**Table of surface energy and mean nearest-neighbour distance for films with (101) faces**

The table below gives the surface energy and mean nearest-neighbour distance of 8 films with (101) faces, calculated with EAM in LAMMPS 22 Jul 2025.

```
crystal      crystal structure    film  surface energy (J/m²)  mean nearest-neighbour distance (Å)
AgAu(101)               P4/mmm   7.2 Å                  0.952                                 2.78
Ta2Mo5(101)             I4/mmm   9.4 Å                  2.536                                 2.73
Cu2Ag3(101)             P4/nmm   8.4 Å                  1.242                                 2.65
TiCu(101)               P4/nmm  13.8 Å                  1.652                                 2.60
CoPt(101)               P4/mmm   8.7 Å                  2.413                                 2.57
Ta2Co(101)              I4/mcm   7.6 Å                  2.274                                 2.56
Al3Cu2(101)             I4/mmm   5.4 Å                  1.375                                 2.52
FeNi(101)               P4/mmm  12.3 Å                  1.536                                 2.49
```

The highest surface energy belongs to Ta2Mo5(101) (2.536 J/m²), and the lowest surface energy to AgAu(101) (0.952 J/m²). In this table, the surface energy and the mean nearest-neighbour distance do not appear to be related in any clear way. The mean surface energy is 1.423 J/m² for the 3 crystals that contain copper, against 1.942 J/m² for the rest.